Calculated with PET-OMat-S in UPET, the density and volume per atom of 9 crystals that contain holmium are collected in the table below. Unlike the other columns, the mean atomic mass comes directly from the formula.

| crystal | structure | density (g/cm³) | mean atomic mass (u) | volume per atom (Å³) |
|---|---|---|---|---|
| HoBi | rock salt | 9.9 | 186.95 | 31.4 |
| HoSb | rock salt | 8.1 | 143.34 | 29.5 |
| RbKHo2S4 | C2/m | 4.5 | 72.83 | 26.7 |
| HoAs | rock salt | 8.2 | 119.93 | 24.3 |
| HoP | rock salt | 7.3 | 97.95 | 22.4 |
| HoS | rock salt | 7.9 | 98.50 | 20.6 |
| HoFe2Sn2 | I4/mmm | 8.4 | 102.81 | 20.3 |
| HoYN2 | P4/mmm | 8.0 | 70.46 | 14.6 |
| HoN | rock salt | 10.3 | 89.47 | 14.5 |

Crystals with a larger volume per atom mostly have a higher mean atomic mass as well. One exception is RbKHo2S4: its volume per atom is larger than that of HoFe2Sn2 (26.7 Å³ against 20.3 Å³), yet its mean atomic mass is lower (72.83 u against 102.81 u). With 31.4 Å³, HoBi has the largest volume per atom listed, while HoN has the smallest at 14.5 Å³.